# Formation energy and mean nearest-neighbour distance across crystals of space group Imm2 that contain sulfur

Below are calculated formation energy and mean nearest-neighbour distance for 6 crystals of space group Imm2 that contain sulfur. Method: vdW-DF-C09, program: SIESTA. The mean atomic mass column isn't a calculated result. It follows directly from the formula.

| crystal | mean atomic mass (u) | formation energy (eV/atom) | mean nearest-neighbour distance (Å) |
|---|---|---|---|
| TiReMo2S8 | 56.87 | -1.18 | 2.398 |
| Sr2TaS2O2 | 64.62 | -2.45 | 2.328 |
| Sr2OsS2O2 | 65.94 | -1.80 | 2.294 |
| Sr2RuS2O2 | 53.20 | -1.84 | 2.294 |
| Sr2IrS2O2 | 66.23 | -1.74 | 2.278 |
| Sr2PtS2O2 | 66.63 | -1.70 | 2.270 |

Crystals with a higher mean atomic mass mostly have a smaller mean nearest-neighbour distance, though not in every case. Sr2TaS2O2 and Sr2RuS2O2 go against this. Sr2TaS2O2 has the higher mean atomic mass of the two (64.62 u against 53.20 u), yet its mean nearest-neighbour distance is larger: 2.328 Å against 2.294 Å. Of all the crystals here, Sr2PtS2O2 has the smallest mean nearest-neighbour distance, 2.270 Å, and TiReMo2S8 the largest, 2.398 Å.